This table reports the band gaps of 11 crystals that contain sulfur, calculated with TASK using VASP 6.6.1. The geometries used here come from an earlier relaxation with r2SCAN+D3(BJ). No calculation is involved in the mean atomic mass, which follows from the composition given by the formula.

| crystal | structure | mean atomic mass (u) | band gap (eV) |
|---|---|---|---|
| In2S3 | R-3m | 65.2 | 1.49 |
| W3Se5S | Cm | 108.7 | 1.34 |
| W3SeS5 | Cm | 87.9 | 1.33 |
| WS2 | R3m | 82.7 | 1.32 |
| MoS2 | P6_3/mmc | 53.4 | 1.14 |
| WMo3S8 | Imm2 | 60.7 | 1.10 |
| As4S3 | R-3m | 56.6 | 0.29 |
| WSnS4 | Cm | 71.8 | 0.00 |
| NbS2 | Cmcm | 52.3 | 0.00 |
| NbMoS4 | C2/m | 52.8 | 0.00 |
| VWS4 | Cm | 60.5 | 0.00 |

- Moving to entries with a higher mean atomic mass, one usually finds that the band gap is larger as well.
- This does not hold for WSnS4 compared with MoS2. With a higher mean atomic mass, 71.8 u versus 53.4 u, WSnS4 nonetheless has a smaller band gap, 0.00 eV versus 1.14 eV.
- Close agreement in mean atomic mass between MoS2 (53.4 u) and NbMoS4 (52.8 u) is not matched by their band gap, which is 1.14 eV and 0.00 eV.